## Computed Young's modulus and elastic constant C44 for crystals that contain lithium

Each of the 14 crystals that contain lithium in the table was calculated with PET-MAD-S 1.6 using UPET 0.3.1, and the columns give their Young's modulus and elastic constant C44.

| crystal | structure | Young's modulus (GPa) | C44 (GPa) |
|---|---|---|---|
| Li2ZnAl | Heusler | 54 | 59.56 |
| LiAl | Fd-3m | 90 | 58.57 |
| Li2AlTl | Heusler | 57 | 51.38 |
| LiAlF4 | P-43m | 61 | 37.39 |
| Li4PH | I4_1/a | 53 | 27.50 |
| LiCl | rock salt | 57 | 25.26 |
| Na4LiH5 | I4/mmm | 51 | 25.01 |
| LiHg | CsCl type | 34 | 23.69 |
| Li2MgPb | P6_3/mmc | 51 | 13.34 |
| Li2MgSn | P6_3/mmc | 55 | 13.19 |
| CaLi | CsCl type | 25 | 12.70 |
| Cs2LiLaCl6 | Fm-3m | 28 | 11.64 |
| Na3Li3As2 | P3m1 | 18 | 7.26 |
| Rb2LiRhF6 | P-3m1 | 30 | 4.10 |

The Young's modulus and the elastic constant C44 go roughly hand in hand: a higher Young's modulus usually comes with a higher elastic constant C44. The trend does not hold for LiAlF4 and Li2ZnAl. With 61 GPa, LiAlF4 has the higher Young's modulus (against 54 GPa for Li2ZnAl), but its elastic constant C44 is lower: 37.39 GPa against 59.56 GPa.